# Point defects in crystals that contain aluminium compared by maximum atomic spin moment and maximum gap near the Fermi level

We start from 17 point defects in crystals that contain aluminium. For each of them the table gives the maximum atomic spin moment and maximum gap near the Fermi level, calculated at the PBEsol level with Quantum ESPRESSO.

```
crystal     crystal structure                                                                defect  max. spin moment of an atom (μB)  max. gap near the Fermi level (eV)
Al3GaO6                    R3                                            Ti-doped, cell of 40 atoms                             0.665                                4.23
LaAlO3                   R-3c                                          Al vacancy, cell of 39 atoms                             0.207                                3.93
LaYAl2O6                  R32                                            Sn-doped, cell of 40 atoms                             0.124                                3.25
AlPO4                     I-4                                            Sn-doped, cell of 30 atoms                             0.143                                3.05
Al5InN6                  P2/m                            Al vacancy (site 2 of 3), cell of 23 atoms                             0.141                                2.90
AlGaO3                    R3c                                            Hg-doped, cell of 40 atoms                             0.165                                2.74
ZnAlGaO4                 Imma                                          Al vacancy, cell of 27 atoms                             0.388                                2.51
Zn2Al3GaO8                 Cm                            Zn vacancy (site 1 of 2), cell of 27 atoms                             0.426                                2.50
ScAl3N4                  P3m1                                            Cd-doped, cell of 32 atoms                             0.209                                2.35
AlInO3                    R32                                          In vacancy, cell of 39 atoms                             0.377                                2.31
Al4GeO8                  C2/m                                     Al interstitial, cell of 27 atoms                             0.052                                2.24
AlN                       R3m  Pb-doped, +2.25% biaxial strain in the (111) plane, cell of 32 atoms                             0.149                                2.12
AlGa2N3                    Cm                            Ga vacancy (site 4 of 4), cell of 23 atoms                             0.512                                1.53
AlAgS2                  I-42d                                            As-doped, cell of 32 atoms                             0.200                                1.19
Al3AsP2                  C222                                            Ti-doped, cell of 24 atoms                             0.634                                1.07
ScAlBi2O6                 R-3                                            Sn-doped, cell of 40 atoms                             0.164                                0.99
Sc3AlN4                  R-3m                            Sc vacancy (site 1 of 2), cell of 31 atoms                             0.101                                0.57
```

No crystal in the table exceeds Ti-doped Al3GaO6 in maximum atomic spin moment (0.665 μB), and none falls below the Al interstitial in Al4GeO8 (0.052 μB). In this table the maximum atomic spin moment and the maximum gap near the Fermi level show no clear relation to each other. Although the Al vacancy in LaAlO3 and Cd-doped ScAl3N4 agree closely in maximum atomic spin moment (0.207 μB and 0.209 μB), the maximum gap near the Fermi level of the Al vacancy in LaAlO3 is 3.93 eV and that of Cd-doped ScAl3N4 is 2.35 eV.